## Density of states near the Fermi level, net spin moment per atom and degree of spin polarisation near the Fermi level for crystals of two elements

The data set covers 6 crystals of two elements. Their density of states near the Fermi level, net spin moment per atom and degree of spin polarisation near the Fermi level are computed values, from LDA calculations run in FLEUR. The crystal structures had been relaxed beforehand with rev-vdW-DF2, not with the method used for these calculations.

```
crystal,DOS within 0.2 eV of the Fermi level (states/eV per atom),net moment per atom (μB),degree of spin polarisation (%)
CoO2 (CdI2 type),0.9,0.2,37
CrSe2 (CdI2 type),0.6,0.7,77
CoI2 (CdI2 type),0.9,0.3,87
FeI2 (P-3m1),1.3,1.3,95
FeBr2 (CdI2 type),1.0,1.3,100
FeCl2 (P-3m1),0.8,1.3,100
```

There is a broad tendency for a higher degree of spin polarisation near the Fermi level to go with a larger net spin moment per atom. The trend does not hold for CoI2 and CrSe2. Although CoI2 has the higher degree of spin polarisation near the Fermi level of the two (87 % versus 77 %), its net spin moment per atom of 0.3 μB is smaller than that of CrSe2 (0.7 μB).